Maximum gap near the Fermi level, maximum atomic spin moment and change in volume per atom for a set of point defects in crystals that contain strontium

We report here the maximum gap near the Fermi level, maximum atomic spin moment and change in volume per atom of 11 point defects in crystals that contain strontium. Each value comes from an r2SCAN calculation run in VASP 6.6.1.

| crystal | crystal structure | defect | max. gap near the Fermi level (eV) | max. spin moment of an atom (μB) | change in volume (%) |
|---|---|---|---|---|---|
| SrSi6N8 | Imm2 | 12.5% C | 1.8 | 0.361 | 1.873 |
| Sr2SiCN4 | C2/m | B-doped, cell of 32 atoms | 1.0 | 0.355 | -0.139 |
| SrWO4 | I4_1/a | 6.25% N | 2.8 | 0.532 | 0.784 |
| SrSe | rock salt | As-doped, cell of 32 atoms | 2.1 | 0.304 | 0.271 |
| SrF2 | fluorite | Se-doped, cell of 24 atoms | 4.8 | 0.496 | 8.136 |
| SrCl2 | fluorite | 12.5% Se | 4.2 | 0.467 | 2.322 |
| SrMg2N2 | P-3m1 | C-doped, cell of 30 atoms | 1.7 | 0.327 | 1.480 |
| Sr2ZrSnO6 | I4/m | 8.33% N | 3.5 | 0.553 | 1.055 |
| Sr2MnO4 | I4/mmm | Cr-doped, cell of 28 atoms | 0.3 | 2.736 | 0.485 |
| Sr2SnO4 | Cmce | Bi-doped, cell of 28 atoms | 2.1 | 0.180 | 3.825 |
| SrClF | P4/nmm | Te-doped, cell of 24 atoms | 4.4 | 0.432 | 4.889 |

There is a general tendency for the maximum gap near the Fermi level to be larger in crystals whose change in volume per atom is larger. Not every pair follows the rule. For SrSi6N8 with 12.5% C the change in volume per atom is 1.873 % and for SrWO4 with 6.25% N it is 0.784 %, yet the maximum gap near the Fermi level of SrSi6N8 with 12.5% C (1.8 eV) is smaller than that of SrWO4 with 6.25% N (2.8 eV). At the upper end of the change in volume per atom column stands Se-doped SrF2 with 8.136 %. At the lower end stands B-doped Sr2SiCN4 with -0.139 %.